We calculate the maximum atomic spin moments of 11 crystals that contain vanadium with LDA+U in GPAW 26.7.0, and the following table reports the results. The geometries rest on r2SCAN, with which we relax each crystal before the calculations reported here. The calculations do not produce the mean atomic mass. We obtain it from the formula.

```
crystal   structure  mean atomic mass (u)  max. spin moment of an atom (μB)
NbVO4         I-4m2                 34.64                              1.84
Hf2NbVO8       Cmm2                 52.40                              1.82
NbVO4       P-42_1m                 34.64                              1.82
Ti2TaVO8         Cm                 37.97                              1.79
La3VO6        P-62m                 56.37                              1.78
VO2        P4_2/mnm                 27.65                              1.15
HfVO4        Pmc2_1                 48.90                              1.03
HfTiV2O8         Pm                 38.02                              1.03
HfVO4          Cmmm                 48.90                              1.03
HfTi2VO8         Cm                 37.76                              1.00
Hf2TiVO8       Pmm2                 48.65                              1.00
```

The data reveal no systematic link between the maximum atomic spin moment and the mean atomic mass. Consider Ti2TaVO8 and La3VO6. Their maximum atomic spin moment nearly coincides at 1.79 μB and 1.78 μB, while the mean atomic mass takes the distinct values 37.97 u and 56.37 u.